**Crystals that contain nitrogen, calculated mean nearest-neighbour distance and density**

Quantum ESPRESSO 7.5 calculations with PBEsol gave the mean nearest-neighbour distance and density of the 18 crystals that contain nitrogen set out in the table.

```
crystal     structure  mean nearest-neighbour distance (Å)  density (g/cm³)
Sc5NiN6         P-3m1                                 2.18             4.83
Sc2InBN4         P2/m                                 1.76             4.47
Mg2CdC3N6        C2/m                                 1.49             3.36
Pb3BiN          Pm-3m                                 2.73            11.00
CuPN2           I-42d                                 1.76             5.38
Hf4BS2N         P-3m1                                 2.37            11.37
LaSc6AlN8        C2/m                                 2.14             4.84
Sc3InN4         P-6m2                                 2.14             4.71
Al5GaP2N4        P3m1                                 1.98             3.36
ZrNbN2           Pmm2                                 2.23             7.79
YAl2Ga3N6       P-4m2                                 1.96             5.03
TaAlN2O          Fmmm                                 1.97             7.08
Nb4CrN5         P-6m2                                 2.17             8.06
AlIn2Sb2N       I-4m2                                 2.44             5.63
Y2Al3Ga3N8         Pm                                 1.95             4.81
Hf3WMo2N6       P-62m                                 2.17            13.02
Zr2Hf4C5N          Pm                                 2.29            10.95
Al2GaB3N6        P31m                                 1.64             3.99
```

By and large, the density rises with the mean nearest-neighbour distance. Crystals whose mean nearest-neighbour distance is larger tend to have a density that is higher. It does not hold for AlIn2Sb2N against Hf3WMo2N6: mean nearest-neighbour distance 2.44 Å against 2.17 Å, but density 5.63 g/cm³ against 13.02 g/cm³, so the density of AlIn2Sb2N is lower. With a mean nearest-neighbour distance of 2.18 Å, Sc5NiN6 is very near Hf3WMo2N6 at 2.17 Å. The density is another matter: 4.83 g/cm³ against 13.02 g/cm³. Mean density: 11.78 g/cm³ for the 3 crystals that contain hafnium, 5.62 g/cm³ for all the others.